### Change in volume per atom, distance to the site's neighbours and maximum gap near the Fermi level for point defects in crystals that contain silver

The data set covers 9 point defects in crystals that contain silver. Their change in volume per atom, distance to the site's neighbours and maximum gap near the Fermi level are computed values, from r2SCAN+D4 calculations run in the unnamed code.

| crystal | crystal structure | defect | change in volume (%) | mean distance to neighbours (Å) | max. gap near the Fermi level (eV) |
|---|---|---|---|---|---|
| AlAg2BS4 | I-4 | Zn-doped, cell of 40 atoms | 2.5 | 2.28 | 2.58 |
| Al2CuAgTe4 | I-4 | P-doped, cell of 32 atoms | -2.3 | 2.33 | 1.67 |
| AgGaS2 | I-42d | 25% In | 3.5 | 2.46 | 1.38 |
| Ag3SO4F | P-43m | Cd-doped, cell of 36 atoms | 0.7 | 2.32 | 1.02 |
| Ag3AsS4 | Pmn2_1 | Se-doped, cell of 32 atoms | 0.7 | 2.58 | 0.93 |
| InAgS2 | Pna2_1 | Br-doped, cell of 32 atoms | 2.6 | 2.88 | 0.88 |
| InAgO2 | R-3m | Cd-doped, cell of 28 atoms | 0.3 | 2.29 | 0.81 |
| AlAgO2 | R-3m | P-doped, cell of 52 atoms | 2.9 | 2.33 | 0.79 |
| Ag2O3 | Fdd2 | 25% In | -0.2 | 2.19 | 0.63 |

The values of maximum gap near the Fermi level span from 0.63 eV (Ag2O3 with 25% In) up to 2.58 eV (Zn-doped AlAg2BS4). Within this table, maximum gap near the Fermi level and distance to the site's neighbours show no clear relationship. Of the crystals in the table, 3 contain aluminium. Their mean maximum gap near the Fermi level is 1.68 eV, whereas the others average 0.94 eV.